I calculated the density and mean nearest-neighbour distance of 12 crystals that contain copper with rev-vdW-DF2, running VASP, and set out the values in the table below. Unlike the other columns, the mean atomic mass requires no calculation of the kind described here, since it is fixed by the formula.

```
crystal	structure	density (g/cm³)	mean nearest-neighbour distance (Å)	mean atomic mass (u)
CuPt7	Fm-3m	19.80	2.77	179
Cu2AgRh	Heusler	10.31	2.60	84
NiCuPdSn	Pmn2_1	10.04	2.66	87
InCu	P4/nmm	8.05	2.68	89
CuSnO3	Pmma	6.45	2.05	46
CrCuTe2	P-4m2	6.30	2.63	93
InCuO	Pma2	6.10	1.97	65
CuO	wurtzite	5.83	1.92	40
NiCuO4	Amm2	5.61	1.90	31
CuO2	I4_1/amd	4.87	1.86	32
MgCu3O4	I4mm	4.78	1.95	35
TiZnCu2S4	I-42m	4.03	2.30	46
```

A higher mean atomic mass goes, in most cases, with a higher density. Consider CrCuTe2 and Cu2AgRh. The mean atomic mass is 93 u for CrCuTe2 and 84 u for Cu2AgRh, so CrCuTe2 has the higher mean atomic mass. Its density, however, is lower: 6.30 g/cm³, as against 10.31 g/cm³. Although its atoms are heavier, CrCuTe2 is the less dense of the two because they take up more room, with a volume per atom of 24.4 Å³ against 13.6 Å³ for Cu2AgRh.